For 11 crystals of three elements, density and transverse speed of sound were computed at the SevenNet-l3i5 level with SevenNet 0.13.0, as listed below.

```
crystal   structure  density (g/cm³)  transverse speed of sound (km/s)
Na2TeO4        Fddd            3.485                             1.918
Ba4SO3         Cmce            5.276                             1.989
PdPtTe2       P-3m1           10.346                             1.053
Cs2WCl6       Fm-3m            3.715                             0.949
CoRhIr2        C2/m           16.576                             2.571
Na7LiO8        C2/m            2.491                             2.861
YGaO3        P6_3cm            5.386                             3.583
ZnPb3S4       Pm-3m            6.784                             2.036
CoNi2Pd        P2/m            9.644                             2.806
In2CO          R-3m            7.633                             2.115
Zn2Cd5O7       C2/m            7.506                             2.369
```

The density ranges from 2.491 g/cm³ for Na7LiO8 to 16.576 g/cm³ for CoRhIr2. The density and the transverse speed of sound do not follow each other in any clear way here.